### Density, longitudinal speed of sound and Young's modulus of crystals of space group Imm2

Listed here are 8 crystals of space group Imm2 with their density, longitudinal speed of sound and Young's modulus, calculated at the Stillinger-Weber level using LAMMPS 22 Jul 2025.

\begin{tabular}{lrrr}
\hline
crystal & density (g/cm³) & longitudinal speed of sound (km/s) & Young's modulus (GPa) \\
\hline
Cd2HgS3 & 5.8 & 4.37 & 89.1 \\
ZnCd2Te3 & 5.8 & 3.52 & 52.2 \\
Zn4HgTe5 & 6.2 & 3.49 & 50.5 \\
Zn5Te2Se3 & 5.4 & 4.66 & 83.8 \\
CdHg4Se5 & 7.8 & 3.21 & 55.4 \\
Cd4HgTe3Se2 & 6.3 & 3.46 & 56.6 \\
ZnCd2TeS2 & 5.1 & 4.59 & 84.2 \\
Cd5TeSe4 & 5.8 & 3.91 & 71.2 \\
\hline
\end{tabular}

As a tendency, the longitudinal speed of sound and the density run in opposite directions: the crystals whose longitudinal speed of sound is higher mostly have a density that is lower. Compared with ZnCd2TeS2, Zn5Te2Se3 has a higher longitudinal speed of sound, 4.66 km/s against 4.59 km/s. Its density, however, is higher: 5.4 g/cm³ for Zn5Te2Se3 and 5.1 g/cm³ for ZnCd2TeS2.